**Calculated band gaps: crystals of three elements**

Here 7 crystals of three elements are listed with band gaps. These values were calculated in Elk with LDA+U. These calculations start from structures relaxed with r2SCAN. Unlike the other columns, the mean atomic mass follows directly from the formula.

```
crystal                    mean atomic mass (u)  band gap (eV)
SnPbO3 (P4mm)                              74.8           1.08
PbTiO3 (P4mm)                              60.6           2.00
BaTiO3 (P4mm)                              46.6           2.01
CsCdF3 (cubic perovskite)                  60.5           3.07
CsZnF3 (cubic perovskite)                  51.1           4.22
CsMgF3 (cubic perovskite)                  42.8           6.64
CsCaF3 (cubic perovskite)                  46.0           6.83
```

The band gap ranges from 1.08 eV for SnPbO3 to 6.83 eV for CsCaF3. The table shows a tendency. As the mean atomic mass grows, the band gap mostly falls. One exception is CsCdF3. Its mean atomic mass of 60.5 u exceeds the 46.6 u of BaTiO3. Its band gap, 3.07 eV, is nevertheless larger than the 2.01 eV of BaTiO3. The mean atomic mass hardly separates BaTiO3 (46.6 u) from CsCaF3 (46.0 u). The band gap does, at 2.01 eV against 6.83 eV.